The table below gives the minimum optical phonon frequency, maximum zone-centre phonon frequency without LO shift and volume per atom for 10 crystals of space group Cm. All values were obtained from PBE calculations carried out in VASP 6.6.1.

| crystal | min. optical phonon at Γ (cm⁻¹) | max. phonon at Γ, no LO shift (cm⁻¹) | volume per atom (Å³) |
|---|---|---|---|
| Zn2Cd3TeSe4 | 38.1 | 196 | 28.4 |
| Cd3TeSeS | 37.2 | 249 | 30.5 |
| Al3In2SbAs4 | 38.2 | 341 | 26.9 |
| Ga5InP6 | 58.6 | 365 | 21.7 |
| LiPSe2 | 61.5 | 394 | 20.8 |
| AlIn2As2P | 59.1 | 394 | 26.3 |
| La2LuYO6 | 76.3 | 551 | 14.8 |
| LuScIn2N4 | 98.8 | 559 | 12.9 |
| ZrSnPb2O6 | 33.7 | 677 | 14.7 |
| In2SiGeO7 | 95.9 | 1041 | 12.9 |

For the 3 crystals that contain oxygen, we obtain a mean volume per atom of 14.1 Å³, while the rest average 23.9 Å³. The maximum zone-centre phonon frequency without LO shift and the volume per atom are inversely correlated: where the maximum zone-centre phonon frequency without LO shift is higher, the volume per atom is usually smaller. This trend is not without exceptions. Cd3TeSeS has a higher maximum zone-centre phonon frequency without LO shift than Zn2Cd3TeSe4 (249 cm⁻¹ against 196 cm⁻¹), yet its volume per atom is larger (30.5 Å³ against 28.4 Å³).